Calculations with AM05+U in VASP 6.6.1 gave the density, mean nearest-neighbour distance and maximum atomic spin moment listed here. The table holds 6 crystals that contain manganese.

<table>
<tr><th>crystal</th><th>structure</th><th>density (g/cm³)</th><th>mean nearest-neighbour distance (Å)</th><th>max. spin moment of an atom (μB)</th></tr>
<tr><td>MgMnSe2</td><td>P-4m2</td><td>3.7</td><td>2.5733</td><td>4.569</td></tr>
<tr><td>MgMnS2</td><td>P-4m2</td><td>2.6</td><td>2.4485</td><td>4.546</td></tr>
<tr><td>Sr2MnSnO6</td><td>P-3m1</td><td>5.2</td><td>2.0684</td><td>3.121</td></tr>
<tr><td>BaSrMnSnO6</td><td>P3m1</td><td>5.5</td><td>2.0978</td><td>3.139</td></tr>
<tr><td>Ba2MnSnO6</td><td>P-3m1</td><td>5.9</td><td>2.1244</td><td>3.155</td></tr>
<tr><td>MgMnTe2</td><td>P-4m2</td><td>4.2</td><td>2.7807</td><td>4.578</td></tr>
</table>

The maximum atomic spin moment ranges from 3.121 μB for Sr2MnSnO6 to 4.578 μB for MgMnTe2. Sorted by maximum atomic spin moment, the crystals stand in exactly the same order as sorted by mean nearest-neighbour distance. There is no exception. The mean maximum atomic spin moment is 3.138 μB for the 3 crystals that contain oxygen, and 4.564 μB for the others. The maximum atomic spin moment rises down the group in MgMnS2 4.546 μB, MgMnSe2 4.569 μB, MgMnTe2 4.578 μB. There is no step where it falls.